## Calculated work function, surface energy and band gap of films with (001) faces that contain sulfur

We calculated the work function, surface energy and band gap of 12 films with (001) faces that contain sulfur at the PBE level with VASP 6.6.1. The values are listed in the table below.

| crystal | crystal structure | film | work function (eV) | surface energy (J/m²) | band gap (eV) |
|---|---|---|---|---|---|
| GaW4S8(001) | F-43m | 4.9 Å | 4.37 | 0.43 | 0.000 |
| Ni2AsPS2(001) | P2_1 | 5.6 Å | 4.83 | 0.47 | 0.000 |
| NiS2(001) | Pnma | 11.1 Å | 5.14 | 0.34 | 0.000 |
| V4GaS8(001) | F-43m | 14.6 Å | 5.14 | 0.28 | 0.000 |
| S(001) | Pm-3m | 5.1 Å | 5.60 | 0.20 | 0.000 |
| YS(001) | rock salt | 8.3 Å | 2.40 | 0.52 | 0.000 |
| CuAsS(001) | Pnma | 5.5 Å | 4.69 | 0.79 | 0.000 |
| ZnCuS4(001) | P2_1/c | 11.9 Å | 5.17 | 0.18 | 0.000 |
| EuS(001) | rock salt | 11.7 Å | 2.45 | 0.47 | 0.000 |
| KMnS2(001) | C2/c | 9.7 Å | 4.54 | 0.54 | 0.000 |
| TiS2(001) | Fd-3m | 7.4 Å | 5.72 | 0.37 | 0.000 |
| CuS2(001) | Pa-3 | 11.6 Å | 5.19 | 0.16 | 0.000 |

- The surface energy ranges from 0.16 J/m² for CuS2(001) to 0.79 J/m² for CuAsS(001).
- The surface energy and the work function are inversely correlated in this set: a higher surface energy is mostly accompanied by a smaller work function.
- CuAsS(001) and EuS(001) provide a counterexample. The surface energy of CuAsS(001) is higher (0.79 J/m² against 0.47 J/m²), but the work function of CuAsS(001) is larger (4.69 eV against 2.45 eV).